The table lists the formation energy, volume per atom and density of 11 crystals that contain tungsten. All values were calculated with r2SCAN+rVV10 in the unnamed code.

```
crystal              formation energy (eV/atom)  volume per atom (Å³)  density (g/cm³)
ZrWC2 (P-6m2)                           -0.5021                11.335           10.954
Ti2CuW (P4/mmm)                         -0.0513                15.023            9.482
W2Te3Se (P-3m1)                         -0.1910                24.346            9.429
PtWTe4 (P2/m)                           -0.0515                26.266            9.370
PtWSe4 (P2/m)                           -0.2535                21.803            8.820
WSeS (P3m1)                             -0.7922                19.352            8.434
NbW3Se8 (P-6m2)                         -0.6965                21.025            8.399
WMoSe4 (Pmma)                           -0.6871                20.667            7.977
WS2 (R3m)                               -0.9928                18.117            7.576
PtWS4 (P2/m)                            -0.4530                19.125            7.339
Ti3W2MoSe12 (P-62m)                     -0.9012                21.421            6.696
```

The formation energy of Ti2CuW is the highest in this set, at -0.0513 eV/atom. At the other end, WS2 has a formation energy of -0.9928 eV/atom. The formation energy generally increases with the density. This holds for most, though not necessarily all, of the crystals. Compare WSeS with PtWS4. The density is 8.434 g/cm³ for WSeS and 7.339 g/cm³ for PtWS4. The formation energy, however, is -0.7922 eV/atom for WSeS and -0.4530 eV/atom for PtWS4, so that of WSeS is lower.